**Calculated volume per atom, bulk modulus and Young's modulus of crystals of three elements**

We calculated the volume per atom, bulk modulus and Young's modulus of 15 crystals of three elements with PET-OMat-S in UPET 0.3.1. The table collects the results. Mean atomic masses are taken from the formulas, not from the calculations.

```
crystal,volume per atom (Å³),mean atomic mass (u),bulk modulus (GPa),Young's modulus (GPa)
SrHfBi6 (P4/mmm),30.6,190.0,47.86,18
GaIn3Sb4 (Pm),34.9,112.7,36.64,50
Ta7NbN8 (P-6m2),10.8,92.0,347.70,457
TiPtSi2 (Pmc2_1),15.4,74.8,136.84,138
TaNbC2 (Cm),11.3,74.5,299.02,429
ZrHfN2 (R3m),15.1,74.4,179.58,196
NaRu3Si2 (P6/mmm),16.2,63.7,148.88,145
Ga2AsP (R3m),22.3,61.3,65.75,105
MnFe2Ge (Heusler),11.5,59.8,237.21,265
TaAlN2 (P-6),10.8,59.0,233.03,109
Co2PtSi6 (P-3m1),13.9,53.5,145.92,135
Ga3InC3 (P-6m2),14.4,51.4,110.13,127
ZrCr3B2 (P6/mmm),11.4,44.8,231.61,239
MgSnN2 (P3m1),14.5,42.8,111.29,151
ScMnS2 (P4/mmm),17.4,41.0,88.19,111
```

For the 3 crystals that contain gallium, the mean volume per atom is 23.9 Å³, compared with 14.9 Å³ for the rest. A larger volume per atom mostly goes with a lower bulk modulus. One exception is NaRu3Si2, whose volume per atom (16.2 Å³) is larger than that of Ga3InC3 (14.4 Å³) while its bulk modulus (148.88 GPa) is higher than that of Ga3InC3 (110.13 GPa).